For 8 crystals of space group P4/mmm, the maximum atomic spin moments were calculated with PBE+rVV10L, using VASP, and the results are collected in the table. The structures used here had been relaxed beforehand with a different method, PBEsol. The column of mean atomic mass comes from the formula, not from the calculations.

```
crystal     max. spin moment of an atom (μB)  mean atomic mass (u)
Sr2TiRuO6                                0.4                 42.02
ZrTi2PbO6                                0.7                 49.02
CoNi2PtMo4                               0.9                 94.40
Sr2ZrRuO6                                1.3                 46.35
MnCo6Pt                                  1.6                 75.45
SrCaMn2O6                                2.6                 33.36
MnFeNi6                                  3.2                 57.87
MnCoNi6                                  3.3                 58.25
```

Of all crystals in the table, MnCoNi6 has the largest maximum atomic spin moment, at 3.3 μB, and Sr2TiRuO6 the smallest, at 0.4 μB. Between the maximum atomic spin moment and the mean atomic mass, no consistent trend can be seen here.